Calculated density and mean nearest-neighbour distance of crystals of space group P222_1

The values below are calculated with MACE-MPA-0 in MACE 0.3.16 and cover the density and mean nearest-neighbour distance of 10 crystals of space group P222_1.

```
crystal,density (g/cm³),mean nearest-neighbour distance (Å)
AuPdSn4Bi4,9.7,2.88
GaTlAsP,6.1,2.49
ScInAu2S4,5.6,2.38
AlInAg2Te4,5.4,2.75
ZrWS4,4.2,2.31
ScInAg2S4,4.2,2.50
HfSiSnO6,3.8,1.77
Sc2CuAgS4,3.5,2.42
BC2N,3.4,1.56
GeSnS4,3.2,2.31
```

The mean nearest-neighbour distance and the density follow a common tendency, with a larger mean nearest-neighbour distance generally going with a higher density. ScInAg2S4 departs from this trend: its mean nearest-neighbour distance is larger than that of ScInAu2S4 (2.50 Å against 2.38 Å), yet its density is lower (4.2 g/cm³ against 5.6 g/cm³).